The table lists in-plane Young's modulus and work function for 14 sheets that contain sulfur. I calculated every value with PBEsol, running the unnamed code.

| crystal | in-plane Young's modulus (N/m) | work function (eV) |
|---|---|---|
| ZrHfTe2SeS | 54 | 5.03 |
| ZrVS4 | 67 | 5.77 |
| TaNb3S8 | 94 | 6.11 |
| NbSn3S8 | 60 | 5.84 |
| Ti3SeS5 | 73 | 5.66 |
| Nb3SnS8 | 68 | 5.46 |
| NbWS4 | 120 | 5.94 |
| ZrWS4 | 86 | 5.37 |
| TaNbS4 | 101 | 6.05 |
| Ta3NbS8 | 100 | 6.02 |
| HfPtTe2SeS | 39 | 4.56 |
| Zr2VWS8 | 76 | 5.53 |
| NbSnS4 | 66 | 5.69 |
| HfTiTe2SeS | 48 | 5.02 |

- Of all the crystals here, TaNb3S8 has the largest work function (6.11 eV) and HfPtTe2SeS the smallest (4.56 eV).
- Where the work function is larger, the in-plane Young's modulus tends to be higher too.
- Compare NbSn3S8 with ZrWS4. The work function of NbSn3S8 is larger (5.84 eV against 5.37 eV), and still its in-plane Young's modulus of 60 N/m is lower than that of ZrWS4, which is 86 N/m.
- A mean work function of 4.87 eV holds for the 3 crystals that contain tellurium, compared with 5.77 eV for the others.